The table below gathers 9 films with (0001) faces and gives their surface energy, mean nearest-neighbour distance, ionisation energy and electron affinity, all calculated with LDA in CP2K 2026.2.

\begin{tabular}{lrrrrrr}
\hline
crystal & crystal structure & film & surface energy (J/m²) & mean nearest-neighbour distance (Å) & ionisation energy (eV) & electron affinity (eV) \\
\hline
Si3N4(0001) & P6\_3/m & 5.8 Å & 3.027 & 1.65 & 6.55 & 4.1 \\
B6P(0001) & R-3m & 7.9 Å & 3.184 & 1.71 & 5.57 & 4.4 \\
Ge3N4(0001) & P6\_3/m & 4.6 Å & 2.525 & 1.76 & 6.30 & 5.7 \\
Ga2O3(0001) & R-3c & 6.7 Å & 1.273 & 1.86 & 7.52 & 4.4 \\
MgSnO3(0001) & R-3 & 9.4 Å & 1.225 & 1.98 & 6.17 & 3.1 \\
Y2O3(0001) & R-3c & 5.0 Å & 1.655 & 2.08 & 3.64 & 1.5 \\
Al2S3(0001) & R-3c & 10.9 Å & 0.386 & 2.33 & 7.06 & 5.8 \\
La2O3(0001) & P-3m1 & 6.0 Å & 0.959 & 2.40 & 5.86 & 2.1 \\
Te(0001) & P3\_121 & 5.9 Å & 0.298 & 3.04 & 5.72 & 5.2 \\
\hline
\end{tabular}

Si3N4(0001) has the smallest mean nearest-neighbour distance in the table (1.65 Å), and Te(0001) the largest (3.04 Å). The mean nearest-neighbour distance and the surface energy tend to pull in opposite directions: where the mean nearest-neighbour distance is larger, the surface energy is usually lower. The comparison between B6P(0001) and Si3N4(0001) breaks the pattern. The mean nearest-neighbour distance is 1.71 Å for B6P(0001) and 1.65 Å for Si3N4(0001), but the surface energy of B6P(0001), 3.184 J/m², is higher than the 3.027 J/m² found for Si3N4(0001).